### The net spin moment per atom, density of states near the Fermi level and work function of films with (010) faces

I ran optB86b-vdW calculations in VASP 6.6.1 for 8 films with (010) faces, and the table collects the resulting net spin moment per atom, density of states near the Fermi level and work function. The geometries were relaxed beforehand, using PBEsol.

```
crystal       crystal structure                    film  net moment per atom (μB)  DOS within 0.2 eV of the Fermi level (states/eV per atom)  work function (eV)
NiCuRu(010)                Imm2                   9.0 Å                     0.286                                                      1.425                5.22
FeCo2Ru(010)                  –  8 Å, Ru at the surface                     1.715                                                      1.361                5.27
CrMo(010)                  Cmmm                   6.4 Å                     0.214                                                      1.164                4.88
MnFeCo2(010)                  –  8 Å, Mn at the surface                     2.263                                                      1.044                5.01
FeCo(010)                     –  8 Å, Fe at the surface                     2.189                                                      1.018                5.11
Fe3Ni(010)                 Cmmm                   7.8 Å                     2.096                                                      1.006                5.00
AlFeCo2(010)                  –  8 Å, Al at the surface                     1.183                                                      0.960                4.83
Ti2CrN3(010)               Immm                   8.3 Å                     0.368                                                      0.393                3.60
```

I see a general tendency for the work function to be larger when the density of states near the Fermi level is higher. It is a tendency, not a law. CrMo(010) and FeCo(010) break the pattern. With 1.164 states/eV per atom, CrMo(010) has the higher density of states near the Fermi level (against 1.018 states/eV per atom for FeCo(010)), while its work function of 4.88 eV is smaller than the 5.11 eV of FeCo(010).